For 7 crystals that contain potassium we ran LAK calculations in VASP. The table shows the resulting band gaps. The geometries come from an earlier relaxation with PBEsol. The mean atomic mass in the table is not a calculated result. It follows directly from the formula.

| crystal | mean atomic mass (u) | band gap (eV) |
|---|---|---|
| KCeRu2O6 (P4/mmm) | 48 | 0.0 |
| CsK3Ag4F12 (P422) | 45 | 0.0 |
| KSc2AgTe4 (P2/m) | 93 | 0.8 |
| K4AgAuSbP (Cm) | 77 | 1.5 |
| KLiTa2O6 (R32) | 50 | 3.3 |
| KLiNb2O6 (R3) | 33 | 3.3 |
| KLaHf2O6 (Amm2) | 63 | 4.3 |

Averaged over the 4 crystals that contain oxygen, the band gap is 2.7 eV, compared with 0.8 eV for the rest. In this table there is no clear relation between band gap and mean atomic mass.